Crystals that contain barium: band gaps

Using PW91 as implemented in VASP 6.6.1, the band gaps were computed for 9 crystals that contain barium. The table summarizes these values. All structures had first been relaxed using PBEsol, and these calculations start from the relaxed geometries. The mean atomic mass needs no calculation, since it is determined by the formula of each crystal.

```
crystal     structure  band gap (eV)  mean atomic mass (u)
Ba2NbSbTe6      P-3m1           0.00                   125
Ba2N             R-3m           0.00                    96
Ba2TiNbO6      P4/mmm           0.00                    51
Ba2In2O5         Ima2           1.02                    65
BaSrTi2O6        Amm2           1.92                    42
BaTiO3            R3m           2.21                    47
BaSrHf2O6        Amm2           2.90                    68
Ba4HfO6          R-3c           3.22                    75
CsRbBa2Cl6     P4/mmm           4.65                    71
```

Sorting the crystals by mean atomic mass reveals no consistent pattern in their band gap.

Calculations of this kind do not show whether all of these crystals can be made, and some of them exist only on paper.